This table collects PET-OMat-S results for the mean nearest-neighbour distance and surface energy of 12 films with (001) faces that contain platinum. I performed the calculations with UPET 0.3.1.

| crystal | crystal structure | film | mean nearest-neighbour distance (Å) | surface energy (J/m²) |
|---|---|---|---|---|
| PtSi(001) | Pnma | 14.9 Å | 2.432 | 1.4 |
| Pt4Ru(001) | Immm | 6.9 Å | 2.676 | 1.8 |
| Cu2Pt(001) | I4/mmm | 9.8 Å | 2.574 | 1.6 |
| VPt2(001) | Immm | 4.2 Å | 2.722 | 2.2 |
| YPt(001) | Pnma | 11.0 Å | 2.833 | 1.2 |
| Pt2Mo(001) | Immm | 4.1 Å | 2.757 | 2.3 |
| Pt(001) | fcc | 15.7 Å | 2.786 | 1.9 |
| Co2PtSi6(001) | Immm | 5.7 Å | 2.301 | 1.6 |
| ZnPt(001) | P2_13 | 9.7 Å | 2.565 | 1.1 |
| Al9Pt2(001) | P2_1/c | 13.2 Å | 2.540 | 1.2 |
| CoNiPt(001) | P2/m | 6.4 Å | 2.534 | 1.4 |
| Ni3Pt2(001) | C2/m | 4.1 Å | 2.501 | 2.1 |

In terms of mean nearest-neighbour distance, YPt(001) (2.833 Å) and Co2PtSi6(001) (2.301 Å) mark the two ends of the set. Sorting the crystals by mean nearest-neighbour distance reveals no clear pattern in the surface energy.